### Table: density, lattice parameter c and mean nearest-neighbour distance of crystals of space group Pmm2 that contain phosphorus

This table covers 9 crystals of space group Pmm2 that contain phosphorus. It shows density, lattice parameter c and mean nearest-neighbour distance. These were computed with PET-OMat-S+D3(BJ), using UPET 0.3.1. Mean atomic mass comes from the formula alone. No calculation is needed.

| crystal | mean atomic mass (u) | density (g/cm³) | c (Å) | mean nearest-neighbour distance (Å) |
|---|---|---|---|---|
| Al3AsP2 | 36.3 | 2.864 | 5.5174 | 2.38 |
| In3AsP2 | 80.2 | 5.020 | 5.9636 | 2.57 |
| AlGaSbP | 62.4 | 4.260 | 5.8015 | 2.46 |
| Ta2NbPO10 | 46.1 | 6.565 | 6.0683 | 1.81 |
| AlGaAsP | 50.7 | 3.916 | 5.5510 | 2.39 |
| Cd4PTe2Br | 102.0 | 5.256 | 6.2395 | 2.63 |
| AlInAsP | 61.9 | 4.284 | 5.7771 | 2.45 |
| GaInAsP | 72.6 | 4.986 | 5.8258 | 2.46 |
| GaIn3AsP3 | 72.8 | 4.877 | 5.8327 | 2.48 |

The lattice parameter c ranges from 5.5174 Å for Al3AsP2 to 6.2395 Å for Cd4PTe2Br. Crystals with a larger lattice parameter c mostly have a higher density as well.

AlGaSbP and AlInAsP are one exception. The lattice parameter c of AlGaSbP is larger (5.8015 Å against 5.7771 Å). But its density is lower (4.260 g/cm³ against 4.284 g/cm³). For the 4 crystals that contain aluminium, the mean lattice parameter c comes to 5.6617 Å. For all other crystals, it comes to 5.9860 Å. These calculations do not show whether all of these crystals can be made. Some exist only on paper.